Data set: mean nearest-neighbour distance, minimum optical phonon frequency and maximum zone-centre phonon frequency without LO shift of crystals of two elements

The table below collects the mean nearest-neighbour distance, minimum optical phonon frequency and maximum zone-centre phonon frequency without LO shift for 9 crystals of two elements. Every value comes from a PBE+rVV10L calculation carried out in VASP 6.6.1.

| crystal | structure | mean nearest-neighbour distance (Å) | min. optical phonon at Γ (cm⁻¹) | max. phonon at Γ, no LO shift (cm⁻¹) |
|---|---|---|---|---|
| AuSn3 | Cu3Au type | 3.26 | 19.6 | 116.02 |
| La3In | Cu3Au type | 3.56 | 38.9 | 103.50 |
| HfSe2 | CdI2 type | 2.68 | 92.5 | 214.61 |
| SnSe2 | CdI2 type | 2.74 | 115.6 | 238.45 |
| TiSi | Cmmm | 2.63 | 130.6 | 359.56 |
| Mg2Sn | antifluorite | 2.95 | 187.0 | 210.77 |
| Al2Pt | antifluorite | 2.57 | 233.0 | 290.92 |
| TiAl | P4/mmm | 2.82 | 266.2 | 307.03 |
| CoSi2 | fluorite | 2.32 | 329.6 | 336.04 |

Of all entries, La3In has the largest mean nearest-neighbour distance, at 3.56 Å, while CoSi2 has the smallest mean nearest-neighbour distance, at 2.32 Å. A higher maximum zone-centre phonon frequency without LO shift mostly goes together with a smaller mean nearest-neighbour distance in this set, with some exceptions. An example that runs the other way is TiAl, whose maximum zone-centre phonon frequency without LO shift of 307.03 cm⁻¹ is higher than the 214.61 cm⁻¹ of HfSe2, while its mean nearest-neighbour distance, 2.82 Å, is larger than the 2.68 Å found for HfSe2.